In this table, 10 crystals of space group P3m1 that contain oxygen appear with their Poisson's ratio and Young's modulus. None of the numbers were measured. All were calculated with PET-OMat-S in UPET.

```
crystal     Poisson's ratio  Young's modulus (GPa)
CdCu2O3               0.435                   42.9
CoCu4O5               0.431                   54.6
CdCuO2                0.427                   43.7
CaZnCd2O4             0.397                   56.1
MgCdCu2O4             0.394                   70.8
Zn3Cd2CuO6            0.384                   76.7
MnZn2CdO4             0.366                   87.3
Ca2MgCdO4             0.345                   86.6
NaLiTaO2              0.317                   88.1
Mg4TiSiO8             0.296                  129.2
```

Of all entries, Mg4TiSiO8 has the highest Young's modulus (129.2 GPa) and CdCu2O3 the lowest (42.9 GPa). Across the table, a lower Poisson's ratio is mostly found in crystals whose Young's modulus is higher. For CoCu4O5 and CdCuO2 the tendency is reversed: Young's modulus 54.6 GPa against 43.7 GPa, Poisson's ratio 0.431 against 0.427, so CoCu4O5 has the higher Young's modulus but the higher Poisson's ratio. Averaged over the 5 crystals that contain copper, the Young's modulus is 57.7 GPa, against 89.5 GPa for the rest.